**Maximum gap near the Fermi level and defect formation energy in a set of point defects in crystals that contain antimony**

The table below lists the maximum gap near the Fermi level and defect formation energy of 12 point defects in crystals that contain antimony, all calculated with PBEsol in the unnamed plane-wave code.

```
crystal,crystal structure,defect,max. gap near the Fermi level (eV),defect formation energy (eV)
AlGaInSb3,Imm2,"In-on-Ga antisite, cell of 30 atoms",0.30,0.064
ScSbTe2Se,–,"Te-on-Se antisite, sheet, cell of 35 atoms",1.01,0.255
Al5SbAs3P,R3m,"Sb-on-As antisite (site 2 of 3), cell of 70 atoms",0.39,0.794
InSbSe3,–,"Sb-on-Se antisite (next to 3 In and 3 Sb), sheet, cell of 35 atoms",0.70,1.551
Al4GaSbAs4,R3m,"Ga interstitial, cell of 41 atoms",0.66,1.903
PbSb2S3O3,Cm,"Pb-on-Sb antisite, cell of 27 atoms",1.33,2.106
Na3SbSe4,I-43m,"Sb-on-Na antisite, cell of 32 atoms",0.33,2.251
Al5In2Sb6As,Cm,"In vacancy (site 2 of 2), cell of 27 atoms",0.43,2.288
In6SbP5,Cm,"P-on-In antisite (site 5 of 6), cell of 36 atoms",0.36,2.312
Al2Ga2SbAs3,Amm2,"As vacancy (site 2 of 2), cell of 47 atoms",0.36,3.485
Hf2AlPt2Sb,I-42d,"Hf vacancy, cell of 23 atoms",0.77,4.337
BSb,zinc blende,"Sb vacancy, cell of 31 atoms",0.31,6.207
```

We see no clear link between the maximum gap near the Fermi level and the defect formation energy among these crystals.

We treat the defects as neutral and take their energies relative to the pure elements, with which the atoms are exchanged.